**Density and volume per atom of crystals of the CsCl type**

The table lists 18 crystals of the CsCl type with their density and volume per atom. Every value comes from my PET-OMat-S calculations in UPET.

| crystal | density (g/cm³) | volume per atom (Å³) |
|---|---|---|
| GaRu | 10.2 | 13.92 |
| LiAg | 5.9 | 16.10 |
| CdO | 8.4 | 12.72 |
| ZrRu | 9.1 | 17.50 |
| InRu | 10.6 | 16.93 |
| LiMg | 1.3 | 20.05 |
| AlRu | 7.8 | 13.57 |
| CaCd | 4.4 | 28.56 |
| ScZn | 4.9 | 18.87 |
| TlCl | 6.7 | 29.62 |
| CaAg | 4.8 | 25.75 |
| ZnAu | 13.5 | 16.16 |
| CrW | 14.1 | 13.88 |
| HfAu | 15.9 | 19.56 |
| ThPb | 11.9 | 30.65 |
| MnGa | 7.7 | 13.44 |
| MgCd | 5.2 | 21.70 |
| TmAu | 13.6 | 22.41 |

I get the largest volume per atom for ThPb (30.65 Å³) and the smallest volume per atom for CdO (12.72 Å³). I can't find any clear relation between volume per atom and density in this table.

If you take the mean atomic mass in u and divide by the volume per atom in Å³, then multiply by 1.6605, you get the density in g/cm³. Split by whether they contain ruthenium, the crystals give mean volumes per atom of 15.48 Å³ (those 4) and 20.68 Å³ (the rest).